## Lattice parameter a and density for a set of crystals of space group P-6m2 that contain phosphorus

Below are 9 crystals of space group P-6m2 that contain phosphorus with their lattice parameter a and density. The values come from calculations with rVV10, run in VASP. Mean atomic mass is fixed by the formula. It is not an output of the calculations.

| crystal | a (Å) | density (g/cm³) | mean atomic mass (u) |
|---|---|---|---|
| RuPBr | 3.5560 | 5.32 | 70.65 |
| YPbPI2 | 4.5398 | 4.54 | 116.18 |
| InAgPCl | 4.6713 | 4.48 | 72.28 |
| K2ZnCdP2 | 4.3063 | 3.30 | 52.99 |
| InBP2 | 3.9152 | 3.23 | 46.89 |
| GaBP2 | 3.6363 | 2.79 | 35.62 |
| B2PN | 2.9291 | 2.19 | 16.65 |
| Al2B2P3N | 3.4390 | 2.00 | 22.81 |
| AlBP2 | 3.6508 | 1.90 | 24.93 |

Crystals with a higher density mostly have a higher mean atomic mass. B2PN is an exception. Its density is higher than that of AlBP2 (2.19 g/cm³ against 1.90 g/cm³). But its mean atomic mass is lower: 16.65 u against 24.93 u. Why is AlBP2 less dense than B2PN although its atoms are heavier? Its atoms take more room: 21.8 Å³ against 12.6 Å³. Density is mean atomic mass over volume per atom, so this decides it.